We consider 15 crystals of three elements. Their longitudinal speed of sound, Young's modulus and Poisson's ratio were calculated at the PET-OMAD-S level with UPET 0.3.1 and are listed in the table.

```
crystal                    longitudinal speed of sound (km/s)  Young's modulus (GPa)  Poisson's ratio
Na4HCl3 (Pm-3m)                                           4.9                  39.34             0.24
Pt3WSi4 (Pm)                                              4.8                 184.67             0.34
Sc4Sb3As (Pm-3m)                                          4.8                  98.81             0.28
Al2AsP (Pmmm)                                             6.2                 110.40             0.30
NbAsP (C2/m)                                              6.2                 216.32             0.24
Rb2PtCl4 (P4/mmm)                                         2.4                  18.59             0.25
KCdCl3 (cubic perovskite)                                 4.1                  35.97             0.32
ZrHf3Ga2 (Fmm2)                                           4.1                 143.70             0.28
AlPSe4 (I-4)                                              2.9                  30.10             0.24
YIn2N3 (P-3m1)                                            6.0                 222.41             0.27
GeSn4C3 (P-43m)                                           5.1                 133.83             0.28
Ti2FeRe (P4/mmm)                                          5.5                 210.36             0.33
Si2GeSn (Fmm2)                                            4.9                  72.81             0.30
BaSrAl8 (C2/m)                                            4.9                  54.58             0.32
Ru3MoGe4 (R3)                                             5.5                 224.87             0.29
```

Averaged over the 3 crystals that contain phosphorus, the Poisson's ratio is 0.26. For the remaining crystals, the average is 0.29. The Poisson's ratio does not follow the Young's modulus in any evident way here.